### Outward shift of the neighbours, maximum shift of a host atom, gap between filled and empty levels and defect formation energy of point defects in crystals that contain oxygen

The table below lists the outward shift of the neighbours, maximum shift of a host atom, gap between filled and empty levels and defect formation energy of 10 point defects in crystals that contain oxygen, calculated with PBEsol in VASP.

```
crystal     crystal structure                                             defect  mean outward shift of neighbours (Å)  max. shift of a host atom (Å)  gap between filled and empty levels (eV)  defect formation energy (eV)
LaYAl2O6                 Imm2                 Al-on-Y antisite, cell of 40 atoms                                  -0.3                            0.5                                      4.29                           4.0
ZnSiO3                   C2/m          O vacancy (site 2 of 3), cell of 29 atoms                                  -0.2                            0.6                                      3.21                           5.1
Mg4ZnO5                  C2/m  Zn-on-Mg antisite (site 2 of 2), cell of 30 atoms                                   0.0                            0.0                                      3.20                           2.9
ZrHfSn2O8                  Pm  Zr-on-Sn antisite (site 1 of 2), cell of 24 atoms                                   0.0                            0.1                                      3.16                          -5.7
La2Ti2SiO9               C2/m  Si-on-Ti antisite (site 1 of 2), cell of 28 atoms                                  -0.1                            0.2                                      2.91                           1.1
InCuO2                   R-3m                        O vacancy, cell of 27 atoms                                  -0.4                            0.4                                      1.19                           3.8
MgZn2CdO4                 R3m                Cd-on-Mg antisite, cell of 32 atoms                                   0.2                            0.2                                      0.25                           3.5
CaTi4P6O24                R-3         Ti vacancy (site 1 of 2), cell of 34 atoms                                   0.2                            0.5                                      0.04                          17.2
MgCr2O4              I4_1/amd                       Cr vacancy, cell of 27 atoms                                   0.2                            0.3                                      0.00                           4.0
AlInCu2O4                R-3m                       Al vacancy, cell of 31 atoms                                   0.2                            0.2                                      0.00                           8.9
```

The defect formation energy is highest for the Ti vacancy in CaTi4P6O24 and lowest for the Zr-on-Sn antisite in ZrHfSn2O8, at 17.2 eV and -5.7 eV respectively. As a rule, though not without exception, a crystal with a larger maximum shift of a host atom also has a higher defect formation energy. Compare the O vacancy in InCuO2 and the Al vacancy in AlInCu2O4: the maximum shift of a host atom is 0.4 Å for the O vacancy in InCuO2 and 0.2 Å for the Al vacancy in AlInCu2O4, so the O vacancy in InCuO2 has the larger maximum shift of a host atom. Its defect formation energy, however, is lower: 3.8 eV against 8.9 eV.